# Crystals that contain tungsten: calculated formation energy, electron–phonon coupling constant and Drude plasma energy

For 12 crystals that contain tungsten I computed the formation energy, electron–phonon coupling constant and Drude plasma energy with r2SCAN. The calculations were carried out in the unnamed code, and the table summarizes the results.

```
crystal          formation energy (eV/atom)  electron–phonon coupling λ  Drude plasma energy (eV)
WSiGe (I4mm)                        -0.0631                       0.093                     2.610
WC (WC type)                        -0.2342                       0.159                     3.123
Ni2W (Cmcm)                         -0.0414                       0.194                     3.346
W2SiGe (P-6m2)                       0.0999                       0.206                     3.722
Pt3W (I4/mmm)                       -0.2497                       0.392                     5.175
Rh2W (Cmcm)                         -0.2160                       0.447                     4.794
WMoC (R3m)                          -0.0527                       0.489                     6.266
Ti2NiW (P4/mmm)                     -0.1908                       0.522                     4.886
VWN2 (P-6m2)                        -0.8336                       0.530                     5.392
NbWC2 (P-6m2)                       -0.2395                       0.591                     4.489
TiTaW2 (P4/mmm)                      0.0128                       0.795                     7.944
TiNiWMo (F-43m)                     -0.0316                       0.899                     4.694
```

Of the crystals in the table, TiNiWMo has the largest electron–phonon coupling constant, 0.899, and WSiGe has the smallest, 0.093. Crystals with a larger electron–phonon coupling constant tend to have a higher Drude plasma energy as well, although the trend is not strict. The trend breaks down for TiNiWMo relative to WMoC. Its electron–phonon coupling constant is larger, at 0.899 against 0.489, but its Drude plasma energy is lower, at 4.694 eV against 6.266 eV. The mean electron–phonon coupling constant is 0.739 among the 3 crystals that contain titanium and 0.345 among those that do not.